# Calculated outward shift of the neighbours and maximum shift of a host atom for germanium vacancies

For 14 germanium vacancies, the outward shift of the neighbours and maximum shift of a host atom given here were computed with PBE, using GPAW 26.7.0.

```
crystal,crystal structure,defect,mean outward shift of neighbours (Å),max. shift of a host atom (Å)
GeS2,I-42d,"Ge vacancy, cell of 23 atoms",-0.7,0.946
Si8Ge3Sn,P3m1,"Ge vacancy (site 3 of 3), cell of 35 atoms",-0.3,0.624
Si3Ge4Sn,Amm2,"Ge vacancy (next to 4 Si), −2% biaxial strain in the (001) plane, cell of 31 atoms",-0.3,0.414
SiGe7,Amm2,"Ge vacancy (site 2 of 5), cell of 31 atoms",-0.3,0.483
SiGe,Imm2,"Ge vacancy, −1.2% biaxial strain in the (110) plane, cell of 31 atoms",-0.3,0.309
Si5Ge5Sn2,P3m1,"Ge vacancy (site 5 of 5), cell of 35 atoms",-0.2,0.457
Si3Ge2,R3m,"Ge vacancy (site 1 of 4), cell of 39 atoms",-0.2,0.464
Ge3Sn,P3m1,"Ge vacancy (site 5 of 6), cell of 31 atoms",-0.1,0.756
Si3Ge,R-3m,"Ge vacancy, cell of 31 atoms",-0.1,0.160
GeP,–,"Ge vacancy (site 2 of 3), sheet, cell of 35 atoms",-0.1,0.329
NbGe2,P6_222,"Ge vacancy, cell of 26 atoms",0.0,0.178
FeGe,P6/mmm,"Ge vacancy (site 1 of 2), cell of 35 atoms",0.0,0.056
GeS,–,"Ge vacancy, sheet, cell of 31 atoms",0.1,0.402
Ge5As3,Pm-3m,"Ge vacancy (next to 6 Ge), cell of 31 atoms",0.2,0.151
```

The maximum shift of a host atom ranges from 0.056 Å for the Ge vacancy in FeGe to 0.946 Å for the Ge vacancy in GeS2. On the whole, the outward shift of the neighbours runs against the maximum shift of a host atom. Where the maximum shift of a host atom is larger, the outward shift of the neighbours is usually smaller. Among the crystals that break the pattern are the Ge vacancy in Ge3Sn and the Ge vacancy in SiGe, where a larger maximum shift of a host atom for the Ge vacancy in Ge3Sn (0.756 Å against 0.309 Å) goes with a larger outward shift of the neighbours (-0.1 Å against -0.3 Å). The same pattern is broken again by the Ge vacancy in GeS and the Ge vacancy in Si3Ge. Here the Ge vacancy in GeS shows the larger maximum shift of a host atom (0.402 Å, while the Ge vacancy in Si3Ge has 0.160 Å), and still the outward shift of the neighbours of the Ge vacancy in GeS, 0.1 Å, is larger than the -0.1 Å of the Ge vacancy in Si3Ge. Taking only the 4 crystals that contain tin, the maximum shift of a host atom averages 0.563 Å, whereas the others average 0.348 Å.